Scope: 15 point defects in crystals that contain rubidium. Quantities: change in volume per atom, distance to the site's neighbours and maximum gap near the Fermi level. Method: PBEsol, run in VASP 6.6.1.

| crystal | crystal structure | defect | change in volume (%) | mean distance to neighbours (Å) | max. gap near the Fermi level (eV) |
|---|---|---|---|---|---|
| RbYF4 | R-3m | Zr-doped, cell of 24 atoms | −1.37 | 2.25 | 6.5 |
| RbCaF3 | cubic perovskite | K-doped, cell of 35 atoms | −0.28 | 3.12 | 6.4 |
| Rb2MoO4 | C2/m | W-doped, cell of 28 atoms | 0.32 | 1.79 | 4.4 |
| Cs3RbBr4 | Im-3m | I-doped, cell of 32 atoms | 1.43 | 3.74 | 4.1 |
| RbTaO3 | C2/m | 4.17% N | 0.51 | 2.02 | 2.3 |
| RbLi2H3 | P-3m1 | 12.5% Mg | −0.16 | 2.07 | 2.3 |
| RbYS2 | R-3m | Cs-doped, cell of 28 atoms | 1.00 | 3.33 | 2.1 |
| RbLiTa2O6 | Pmm2 | 16.7% F | 3.00 | 2.25 | 2.1 |
| RbMgH3 | cubic perovskite | Ba-doped, cell of 40 atoms | 2.19 | 2.79 | 2.1 |
| CsRbAg4I6 | Amm2 | 8.33% Te | −0.81 | 2.66 | 1.4 |
| Rb2PdCl6 | Fm-3m | K-doped, cell of 36 atoms | −0.69 | 3.45 | 1.2 |
| Rb2TiCu2S4 | P4_2/mcm | 6.25% P | 0.32 | 2.29 | 1.2 |
| Rb3NbO8 | I-42m | P-doped, cell of 24 atoms | 5.91 | 1.66 | 0.9 |
| RbKSn2O3 | R-3m | 12.5% Sb, +1% biaxial strain in the (0001) plane | −0.88 | 2.01 | 0.8 |
| Rb2SI3Br3 | R3m | 25% Sr | 0.69 | 3.69 | 0.5 |

Sorting by distance to the site's neighbours gives no clear ordering of the change in volume per atom. Of all entries, I-doped Cs3RbBr4 has the largest distance to the site's neighbours (3.74 Å). The smallest belongs to P-doped Rb3NbO8 (1.66 Å).